Numerical experiment: distance to the site's neighbours and maximum gap near the Fermi level of point defects in crystals that contain nitrogen

Recorded below are the distance to the site's neighbours and maximum gap near the Fermi level of 10 point defects in crystals that contain nitrogen. Every value was calculated with r2SCANh using the unnamed code.

```
crystal,crystal structure,defect,mean distance to neighbours (Å),max. gap near the Fermi level (eV)
AgBC4N4,P-43m,"P-doped, cell of 40 atoms",1.53,4.7
Zn2PN3,Cmc2_1,25% Sb,1.95,3.0
Si2N2O,Cmc2_1,"W-doped, cell of 60 atoms",1.94,2.6
ScN,rock salt,"Y-doped, cell of 54 atoms",2.32,0.9
Al6C3N2,R-3m,"Ga-doped, cell of 44 atoms",1.93,0.4
AlN,wurtzite,"Cl-doped, cell of 72 atoms",2.38,4.9
TaNO,C2/m,"Bi-doped, cell of 48 atoms",2.18,2.4
InN,wurtzite,"Na-doped, cell of 48 atoms",2.35,0.4
Ca2NiN2,I4/mmm,"As-doped, cell of 30 atoms",2.13,1.5
Si3N4,P6_3/m,8.33% Nb,1.96,2.2
```

The maximum gap near the Fermi level and the distance to the site's neighbours show no evident connection here.